Table of maximum atomic spin moment and maximum gap near the Fermi level for point defects in crystals that contain gallium

This table lists the maximum atomic spin moment and maximum gap near the Fermi level of 7 point defects in crystals that contain gallium, as calculated with PBEsol+D3 in SIESTA. Before these calculations, all structures were relaxed with r2SCAN.

| crystal | crystal structure | defect | max. spin moment of an atom (μB) | max. gap near the Fermi level (eV) |
|---|---|---|---|---|
| AlGa3O6 | R3 | Hg-doped, cell of 40 atoms | 0.16 | 2.297 |
| Al2Ga3InN6 | Cm | Ga vacancy (site 3 of 3), cell of 35 atoms | 0.56 | 1.412 |
| GaInSe2 | – | Pb-doped, sheet, cell of 32 atoms | 0.26 | 0.795 |
| AlGa2N3 | Imm2 | Ga vacancy, cell of 29 atoms | 0.64 | 1.875 |
| GaAlN2 | P3m1 | Al vacancy (site 1 of 2), cell of 31 atoms | 0.60 | 1.556 |
| ZnGa2S4 | I-4 | Sb-doped, cell of 35 atoms | 0.50 | 1.273 |
| LaGaO3 | R-3c | Ga vacancy, cell of 29 atoms | 0.40 | 3.439 |

Maximum gap near the Fermi level ranges from 0.795 eV for Pb-doped GaInSe2 to 3.439 eV for the Ga vacancy in LaGaO3. Maximum gap near the Fermi level shows no clear dependence on maximum atomic spin moment here.